Logged here are 7 crystals of space group R32 that contain gold with their density and lattice parameter a, computed at the PBEsol level using the unnamed code. The mean atomic mass given in the table is simply taken from the formula of each crystal.

```
crystal   density (g/cm³)  a (Å)  mean atomic mass (u)
InAu6Bi5           13.192  7.849                 195.1
In5Au6Bi           12.126  7.499                 163.7
YAuO3               8.077  5.445                  66.8
Au5Sn              17.086  5.080                 183.9
InAu5              17.312  5.021                 183.3
AgAu5              17.829  4.954                 182.1
Au5Pd              18.219  4.908                 181.9
```

On the whole, crystals with a higher density have a smaller lattice parameter a. The tendency is not without exceptions. Compare InAu6Bi5 and YAuO3. Although InAu6Bi5 has the higher density (13.192 g/cm³, with 8.077 g/cm³ for YAuO3), its lattice parameter a is larger, at 7.849 Å against 5.445 Å.